### Volume per atom and formation energy of crystals that contain bismuth

Below are calculated values of the volume per atom and formation energy for 10 crystals that contain bismuth. The method throughout was PBE, run in VASP. The mean atomic mass given in the table is simply taken from the formula of each crystal.

| crystal | structure | mean atomic mass (u) | volume per atom (Å³) | formation energy (eV/atom) |
|---|---|---|---|---|
| KSn2BiO6 | Pmm2 | 58 | 14.146 | −1.502 |
| InFe2BiO6 | R3 | 53 | 12.194 | −1.283 |
| Co3BiO8 | R-3m | 43 | 12.316 | −0.876 |
| DyBi | rock salt | 186 | 32.809 | −0.828 |
| BiAsO4 | P-4m2 | 58 | 13.273 | −0.721 |
| SnBi2Se3 | Immm | 129 | 28.372 | −0.246 |
| Al4BiSbAs2 | R3m | 74 | 27.461 | −0.212 |
| CoRhBiAs | P3m1 | 111 | 17.740 | −0.073 |
| Ag3Bi | Cu3Au type | 133 | 21.039 | 0.061 |
| InBi | R-3m | 162 | 30.250 | 0.069 |

On the whole, crystals with a higher mean atomic mass also have a larger volume per atom. The tendency is not without exceptions. Compare InFe2BiO6 and Co3BiO8. Although InFe2BiO6 has the higher mean atomic mass (53 u, with 43 u for Co3BiO8), its volume per atom is smaller, at 12.194 Å³ against 12.316 Å³. Of the crystals listed, 4 contain oxygen. Their mean volume per atom is 12.982 Å³, whilst the others come to 26.279 Å³.

As is usual with PBE, volumes are likely slightly overestimated and densities slightly underestimated.